Electron affinity and minimum direct gap across single layers

Each row is one of 7 single layers, with its calculated electron affinity and minimum direct gap. The method was PBEsol, and the program was GPAW. The geometries come from an earlier relaxation with LDA.

\begin{tabular}{lrr}
\hline
crystal & electron affinity (eV) & minimum direct gap (eV) \\
\hline
TaVPbS6 & 5.6 & 0.636 \\
In2Se3 & 3.9 & 1.430 \\
Sb2Se3 & 4.2 & 0.820 \\
Bi2Se3 & 4.2 & 1.185 \\
SnTe & 3.4 & 0.518 \\
PbTe & 3.2 & 1.148 \\
GeTe & 3.4 & 0.785 \\
\hline
\end{tabular}

No clear link between minimum direct gap and electron affinity appears here.